Films with (0001) faces: ionisation energy, band gap and electron affinity

The values of ionisation energy, band gap and electron affinity shown here for 9 films with (0001) faces were obtained from calculations with PW91, run in VASP 6.6.1. The calculations start from structures that had previously been relaxed with PBEsol.

| crystal | crystal structure | film | ionisation energy (eV) | band gap (eV) | electron affinity (eV) |
|---|---|---|---|---|---|
| SiO2(0001) | P3_121 | 5.5 Å | 8.3 | 3.45 | 4.9 |
| Sc2O3(0001) | P-3m1 | 11.1 Å | 7.0 | 3.89 | 3.1 |
| Si3N4(0001) | P6_3/m | 5.8 Å | 6.2 | 2.32 | 3.9 |
| TiZnO3(0001) | R-3 | 4.6 Å | 6.0 | 2.74 | 3.3 |
| Si(0001) | P6_3/mmc | 9.5 Å, H-capped | 4.7 | 0.88 | 3.8 |
| Ba9GaIn2N9(0001) | – | 8 Å, In at the surface | 3.1 | 0.66 | 2.4 |
| Ba3GaN3(0001) | – | 8 Å, Ga at the surface | 2.9 | 0.63 | 2.3 |
| Ba9Al2GaN9(0001) | – | 8 Å, Al at the surface | 2.9 | 0.67 | 2.2 |
| Ba9Sc2GaN9(0001) | – | 8 Å, Sc at the surface | 2.4 | 0.39 | 2.0 |

On the whole, band gap and ionisation energy rise together in this table: where the band gap is larger, the ionisation energy is mostly higher too. A departure from this pattern is seen for Sc2O3(0001) and SiO2(0001). Their band gaps are 3.89 eV and 3.45 eV, so Sc2O3(0001) has the larger band gap, but the ionisation energies are 7.0 eV and 8.3 eV, so the ionisation energy of Sc2O3(0001) is lower. Averaged over the 3 crystals that contain oxygen, the band gap is 3.36 eV, while the remaining crystals average 0.93 eV. In band gap, the table spans from Ba9Sc2GaN9(0001), at 0.39 eV, up to Sc2O3(0001), at 3.89 eV.